Maximum zone-centre phonon frequency without LO shift, minimum optical phonon frequency, lattice parameter b and mean nearest-neighbour distance of crystals of space group Cmcm that contain boron

Calculated values of the maximum zone-centre phonon frequency without LO shift, minimum optical phonon frequency, lattice parameter b and mean nearest-neighbour distance for 8 crystals of space group Cmcm that contain boron are summarized below. The calculations used PET-OMat-S as implemented in UPET 0.3.1.

```
crystal  max. phonon at Γ, no LO shift (cm⁻¹)  min. optical phonon at Γ (cm⁻¹)  b (Å)  mean nearest-neighbour distance (Å)
CrB                                     822.6                            280.4  7.845                                1.965
VB                                      777.3                            285.6  8.057                                2.015
CoNi2B3                                 754.6                            134.0  7.309                                1.946
CoB                                     679.0                            184.5  7.168                                1.951
MoB                                     649.2                            206.1  8.497                                2.088
Fe3B                                    586.5                            168.6  8.143                                2.102
Mo3B                                    559.6                            136.7  9.168                                2.329
Fe3NiB2                                 523.5                            129.7  7.223                                2.134
```

Of all entries, CrB shows the highest maximum zone-centre phonon frequency without LO shift and Fe3NiB2 the lowest, at 822.6 cm⁻¹ and 523.5 cm⁻¹ respectively. The maximum zone-centre phonon frequency without LO shift and the mean nearest-neighbour distance broadly move in opposite directions: a higher maximum zone-centre phonon frequency without LO shift usually goes with a smaller mean nearest-neighbour distance. CrB runs against this trend. Its maximum zone-centre phonon frequency without LO shift is higher than that of CoNi2B3 (822.6 cm⁻¹ against 754.6 cm⁻¹), yet its mean nearest-neighbour distance is larger (1.965 Å against 1.946 Å).